This table contains 7 single layers. Their density of states at the Fermi level and density of states near the Fermi level were computed in VASP with PBE+D3(BJ).

\begin{tabular}{lrr}
\hline
crystal & DOS at the Fermi level (states/eV per atom) & DOS within 0.2 eV of the Fermi level (states/eV per atom) \\
\hline
Ta2PdSe6 & 0.18 & 0.2 \\
LiC12 & 0.19 & 0.2 \\
WMoTe4 & 0.20 & 0.2 \\
CuSnO2 & 0.23 & 0.2 \\
NbFeSe4 & 0.28 & 0.3 \\
TaMoSe4 & 0.55 & 0.6 \\
YCl & 2.04 & 1.6 \\
\hline
\end{tabular}

Where the density of states near the Fermi level is higher, the density of states at the Fermi level is mostly higher too. The highest density of states at the Fermi level in the table is found for YCl (2.04 states/eV per atom), the lowest for Ta2PdSe6 (0.18 states/eV per atom).